Calculations with PBEsol, performed in CP2K 2026.2, yield the net spin moments per atom of the 17 crystals of three elements listed below. Before these calculations, each structure was relaxed with PBE. A note on the mass column. No calculation is needed for it. It comes from the chemical formula alone.

```
crystal,structure,net moment per atom (μB),mean atomic mass (u)
TiVO4,Pc,0.17,27.1
CdCoO3,R-3,0.20,43.9
Fe6TeSe5,R32,0.00,71.5
TiTaO4,P2_1/c,0.15,48.8
Li8CoO6,P6_3cm,0.33,14.0
SrRuO3,cubic perovskite,0.37,47.3
Co2AgSn,Heusler,0.51,86.1
Fe3SbO7,R3m,1.34,36.5
Co9Rh2Ir,P-62m,1.45,77.4
Al2Co2Pt,I4/mmm,0.53,73.4
Hf3NbFe8,P3m1,1.07,89.6
TiIrO3,R3c,0.17,57.6
MgNiF4,Cmmm,0.33,26.5
VSnH3,Cmcm,0.31,34.5
Mn6TeSe5,R32,0.00,71.0
Fe3PO7,R3m,1.36,28.2
TiBrCl,P4/nmm,0.67,54.4
```

Split the table in two. The 4 crystals that contain iron have a mean net spin moment per atom of 0.94 μB. The others have a mean of 0.40 μB. Now compare net spin moment per atom and mean atomic mass. In this table there is no clear relation between them.